# Calculated degree of spin polarisation near the Fermi level, density of states near the Fermi level and net spin moment per atom for crystals of four elements

The table below covers 11 crystals of four elements. Its columns give the degree of spin polarisation near the Fermi level, density of states near the Fermi level and net spin moment per atom. None of these values was measured. They come from PBE+D3(BJ) calculations in GPAW 26.7.0. Unlike the other columns, the mean atomic mass depends only on the formula.

| crystal | degree of spin polarisation (%) | DOS within 0.2 eV of the Fermi level (states/eV per atom) | net moment per atom (μB) | mean atomic mass (u) |
|---|---|---|---|---|
| NbVAs2Br2 (Cm) | 33 | 0.73 | 0.18 | 75.58 |
| FeRuTeC (Pmn2_1) | 31 | 0.85 | 0.36 | 74.13 |
| TiVSeS3 (P3m1) | 43 | 0.37 | 0.13 | 45.66 |
| HfNbVS6 (P3m1) | 35 | 0.39 | 0.12 | 57.19 |
| VSn2Se2S4 (P3m1) | 80 | 0.30 | 0.11 | 63.84 |
| TiVTe2S2 (P3m1) | 34 | 0.56 | 0.07 | 69.69 |
| VSnSeS3 (Cm) | 53 | 0.49 | 0.12 | 57.47 |
| TiVTe2Se2 (Pm) | 42 | 0.55 | 0.21 | 85.33 |
| VSbAs2Br2 (P-6m2) | 26 | 0.43 | 0.14 | 80.39 |
| VWSe2N2 (P4/mmm) | 27 | 0.66 | 0.19 | 70.12 |
| Sc2CuSeS3 (P-6m2) | 43 | 0.33 | 0.05 | 46.94 |

FeRuTeC has the largest net spin moment per atom in the table, at 0.36 μB. Sc2CuSeS3 has the smallest net spin moment per atom, at 0.05 μB. In most cases a higher density of states near the Fermi level goes with a larger net spin moment per atom. Take TiVTe2S2 and TiVSeS3. The density of states near the Fermi level of TiVTe2S2 is higher, 0.56 states/eV per atom against 0.37 states/eV per atom. But its net spin moment per atom is smaller, 0.07 μB against 0.13 μB. NbVAs2Br2 against TiVTe2Se2 breaks the tendency too. The density of states near the Fermi level is 0.73 states/eV per atom for NbVAs2Br2 and 0.55 states/eV per atom for TiVTe2Se2, so NbVAs2Br2 has the higher density of states near the Fermi level. Even so, NbVAs2Br2 has the smaller net spin moment per atom, with 0.18 μB against 0.21 μB. TiVTe2S2 (0.56 states/eV per atom) and TiVTe2Se2 (0.55 states/eV per atom) are nearly level in the density of states near the Fermi level. In the net spin moment per atom they are clearly apart, at 0.07 μB and 0.21 μB. The mean net spin moment per atom is 0.10 μB for the 6 crystals that contain sulfur. It is 0.22 μB for all the others.